**Computed Fermi velocity and Drude plasma energy of some crystals of space group R-3m**

For 6 crystals of space group R-3m, the following table gives the Fermi velocity and Drude plasma energy. All values were calculated with PBE, using VASP. The crystal structures had been relaxed beforehand with another method, PBEsol.

```json
[
  {"crystal": "CuPt", "mean Fermi velocity (×10⁵ m/s)": 7.6, "Drude plasma energy (eV)": 7.1},
  {"crystal": "NiRu", "mean Fermi velocity (×10⁵ m/s)": 3.8, "Drude plasma energy (eV)": 7.6},
  {"crystal": "Ag2Au", "mean Fermi velocity (×10⁵ m/s)": 12.9, "Drude plasma energy (eV)": 8.5},
  {"crystal": "InAg2", "mean Fermi velocity (×10⁵ m/s)": 11.6, "Drude plasma energy (eV)": 8.7},
  {"crystal": "RuMo", "mean Fermi velocity (×10⁵ m/s)": 5.7, "Drude plasma energy (eV)": 8.8},
  {"crystal": "RhRu", "mean Fermi velocity (×10⁵ m/s)": 6.2, "Drude plasma energy (eV)": 9.3}
]
```

No crystal in the table exceeds RhRu in Drude plasma energy, which reaches 9.3 eV there, and none falls below CuPt, at 7.1 eV. Knowing the Drude plasma energy of a crystal in this table tells us little about its Fermi velocity.